## Maximum gap near the Fermi level and substitution energy of point defects in crystals that contain potassium

This table gathers calculated values of the maximum gap near the Fermi level and substitution energy for 15 point defects in crystals that contain potassium. All of them come from PBEsol calculations run in the unnamed code.

\begin{tabular}{lrrrr}
\hline
crystal & crystal structure & defect & max. gap near the Fermi level (eV) & substitution energy (eV) \\
\hline
K2NbSbO6 & Pmm2 & Na-doped, cell of 40 atoms & 0.75 & 0.3 \\
KY2CuS4 & Cmcm & N-doped, cell of 32 atoms & 0.75 & 3.6 \\
KLuS2 & C2/m & Bi-doped, −1.5\% biaxial strain in the (10-10) plane, cell of 36 atoms & 0.89 & 4.7 \\
K2Ag2SiGeO6 & C2 & Zn-doped, cell of 36 atoms & 1.06 & -0.5 \\
KMgScN2 & P-4m2 & Sb-doped, cell of 40 atoms & 1.28 & 3.0 \\
KMgP & Cmme & Ca-doped, −4.5\% biaxial strain in the (110) plane, cell of 24 atoms & 1.59 & 0.6 \\
KNbO3 & R3m & Ta-doped, cell of 45 atoms & 2.15 & -0.7 \\
KZn2BBr2O3 & R32 & Sb-doped, cell of 63 atoms & 2.50 & 3.4 \\
K3I2Cl & P-3m1 & Te-doped, cell of 24 atoms & 2.82 & 2.8 \\
K4Br3Cl & Im-3m & S-doped, cell of 32 atoms & 3.45 & 3.1 \\
K3NaSe2O8 & P-3m1 & V-doped, cell of 42 atoms & 3.73 & -3.5 \\
K2Na3Br5 & I4/mmm & Cs-doped, cell of 50 atoms & 3.96 & 0.3 \\
K4BrCl3 & R-3m & Sr-doped, +1\% biaxial strain in the (0001) plane, cell of 32 atoms & 4.23 & 0.8 \\
K2NaAlF6 & Fm-3m & Hg-doped, cell of 40 atoms & 4.31 & 11.1 \\
KClO3 & P2\_1/m & Te-doped, cell of 40 atoms & 4.31 & -0.9 \\
\hline
\end{tabular}

No clear connection between the maximum gap near the Fermi level and the substitution energy can be seen in these results. The comparison of Sr-doped K4BrCl3 with Hg-doped K2NaAlF6 shows that nearly equal maximum gap near the Fermi level (4.23 eV against 4.31 eV) can come with a clearly different substitution energy (0.8 eV against 11.1 eV).